Below are 11 crystals of space group C222 that contain oxygen with their band gap, lattice parameter b and lattice parameter a. We computed them with LDA, using SIESTA 5.4.2.

```
crystal    band gap (eV)   b (Å)  a (Å)
TiSi2O6            4.343   9.314   5.10
Ti3VO8             0.000   9.318   5.28
HfSi2O6            4.920   9.706   5.15
HfTi3O8            2.235   9.750   5.36
ZrSi2O6            4.983   9.796   5.15
ZrTi3O8            2.216   9.817   5.37
Hf2TiVO8           0.000   9.885   5.42
ZrHfTi2O8          2.233  10.017   5.45
Hf3VO8             0.000  10.133   5.48
ZrHf2NbO8          0.000  10.256   5.60
Zr2HfTiO8          2.990  10.341   5.52
```

In lattice parameter a, TiSi2O6 sits at the bottom with 5.10 Å. ZrHf2NbO8 sits at the top with 5.60 Å. In most cases, the crystal with the larger lattice parameter b also has the larger lattice parameter a.

Not all crystals follow this. ZrSi2O6 has a larger lattice parameter b than Ti3VO8, 9.796 Å against 9.318 Å. Its lattice parameter a, 5.15 Å, is still smaller than the 5.28 Å of Ti3VO8. For the 3 crystals that contain silicon, the lattice parameter a averages 5.13 Å. The remaining crystals average 5.44 Å.

Band gaps from LDA are usually smaller than measured ones.